# Crystals of the Cu3Au type: volume per atom and density

For 7 crystals of the Cu3Au type, I calculated volume per atom and density with PBE in the unnamed code, and the table collects them. The column for mean atomic mass doesn't depend on the calculations at all, only on the formula.

| crystal | volume per atom (Å³) | mean atomic mass (u) | density (g/cm³) |
|---|---|---|---|
| Hf3Ru | 19.80 | 159.13 | 13.3 |
| Ru3Bi | 16.33 | 128.05 | 13.0 |
| Cu3Te | 15.52 | 79.56 | 8.5 |
| MoAs3 | 17.54 | 80.18 | 7.6 |
| Cd3I | 30.06 | 116.03 | 6.4 |
| BaCu3 | 22.04 | 81.99 | 6.2 |
| Si3Sn | 18.57 | 50.74 | 4.5 |

- By and large, the density is higher for crystals whose mean atomic mass is higher.
- Compare Cd3I with Cu3Te: Cd3I has the higher mean atomic mass, 116.03 u against 79.56 u, while its density of 6.4 g/cm³ is lower than the 8.5 g/cm³ of Cu3Te.
- More room per atom is the whole story here. Cd3I has 30.06 Å³ per atom and Cu3Te only 15.52 Å³, so even with heavier atoms Cd3I ends up less dense.